Computed values for point defects in crystals that contain titanium: maximum atomic spin moment and gap between filled and empty levels

Calculations with LAK in VASP gave the maximum atomic spin moment and gap between filled and empty levels of 15 point defects in crystals that contain titanium. The table below shows the results. Before the calculations, all structures were relaxed with PBEsol.

| crystal | crystal structure | defect | max. spin moment of an atom (μB) | gap between filled and empty levels (eV) |
|---|---|---|---|---|
| TiCoSb | R3m | 25% Fe, −2% biaxial strain in the (111) plane | 1.67 | 0.00 |
| TiSiGe2N4O2 | P1 | 25% C | 0.39 | 1.70 |
| MgTiB2O6 | R-3 | Bi-doped, cell of 40 atoms | 0.15 | 0.51 |
| ZrTiO4 | I-4m2 | Bi-doped, −1% biaxial strain in the (001) plane, cell of 30 atoms | 0.17 | 0.54 |
| TiSiC2 | P6_3mc | Sc-doped, cell of 32 atoms | 0.14 | 0.00 |
| BaSrTi2O6 | Cm | Fe-doped, cell of 30 atoms | 3.48 | 0.00 |
| Mg2Ti3O8 | P6_3mc | Mg vacancy (4-fold site), cell of 25 atoms | 0.58 | 0.87 |
| Ti4PbP6O24 | R-3 | Ti vacancy (site 2 of 2), cell of 34 atoms | 0.58 | 0.00 |
| BaSrZrTiO6 | F-43m | 16.7% N | 0.57 | 0.06 |
| ZrHfTiGeO8 | Pm | 6.25% N | 0.59 | 1.52 |
| HfTi3O8 | Amm2 | 12.5% F | 0.45 | 0.02 |
| Zr3TiO8 | I-42m | H interstitial, cell of 25 atoms | 0.64 | 0.17 |
| TiO2 | P4_2/mnm | 25% Ta, −1% biaxial strain in the (001) plane | 0.36 | 0.00 |
| TiGeO4 | Cmmm | Ti vacancy, cell of 23 atoms | 0.65 | 0.00 |
| Ti2SiGeO8 | Immm | Ta-doped, cell of 36 atoms | 0.27 | 0.00 |

The maximum atomic spin moment is almost equal for the Ti vacancy in Ti4PbP6O24 (0.58 μB) and ZrHfTiGeO8 with 6.25% N (0.59 μB). The gap between filled and empty levels is not: 0.00 eV against 1.52 eV. These crystals show no clear trend in the gap between filled and empty levels with the maximum atomic spin moment.